Results on distance to the site's neighbours, change in volume per atom and maximum atomic spin moment for point defects in crystals that contain cobalt

The table below lists the distance to the site's neighbours, change in volume per atom and maximum atomic spin moment of 15 point defects in crystals that contain cobalt, as calculated with r2SCAN in the unnamed code.

| crystal | crystal structure | defect | mean distance to neighbours (Å) | change in volume (%) | max. spin moment of an atom (μB) |
|---|---|---|---|---|---|
| MnCo2Sn | Heusler | 12.5% Ga | 2.5032 | −1.486 | 3.504 |
| FeCo2Ge | Heusler | 25% Ni | 2.4575 | −0.663 | 3.129 |
| CoPdO2 | R-3m | 25% Fe | 1.9350 | −0.486 | 3.358 |
| CoSi | P2_13 | 6.25% Be | 2.5021 | −0.386 | 0.757 |
| FeCo2Si | Heusler | Cr-doped, cell of 32 atoms | 2.4660 | −0.077 | 3.099 |
| MnGaCo2 | Heusler | Al-doped, cell of 32 atoms | 2.4522 | −0.076 | 3.041 |
| CrCo2Si | Heusler | Ga-doped, cell of 32 atoms | 2.4736 | 0.538 | 2.044 |
| CoPt | P4/mmm | Al-doped, cell of 32 atoms | 2.6892 | 0.730 | 2.226 |
| Co2Si | Pnma | Cu-doped, cell of 24 atoms | 2.5314 | 0.827 | 1.147 |
| Fe6Co6NiPt | P4mm | 8.33% Ru | 2.6987 | 1.252 | 3.113 |
| GaFeCo2 | Heusler | Cd-doped, cell of 32 atoms | 2.5395 | 1.767 | 2.984 |
| FeCo | CsCl type | 6.25% Sc | 2.5529 | 1.949 | 3.076 |
| MnCo2Si | Heusler | Sb-doped, cell of 32 atoms | 2.5135 | 2.773 | 3.264 |
| Co | hcp | Sn-doped, cell of 36 atoms | 2.5844 | 2.915 | 1.868 |
| Co3Si | P6_3/mmc | Sn-doped, cell of 24 atoms | 2.5796 | 8.679 | 1.491 |

The values of change in volume per atom are bounded by those of Sn-doped Co3Si and MnCo2Sn with 12.5% Ga, at 8.679 % and −1.486 % respectively. Where the distance to the site's neighbours is larger, the change in volume per atom is usually larger too.

The comparison of MnCo2Sn with 12.5% Ga with Al-doped MnGaCo2 runs against this tendency. Although the distance to the site's neighbours of MnCo2Sn with 12.5% Ga is larger, at 2.5032 Å compared with 2.4522 Å, its change in volume per atom of −1.486 % is smaller than the −0.076 % of Al-doped MnGaCo2. MnCo2Sn with 12.5% Ga and Sb-doped MnCo2Si have nearly the same distance to the site's neighbours (2.5032 Å and 2.5135 Å) but clearly different values of change in volume per atom (−1.486 % and 2.773 %).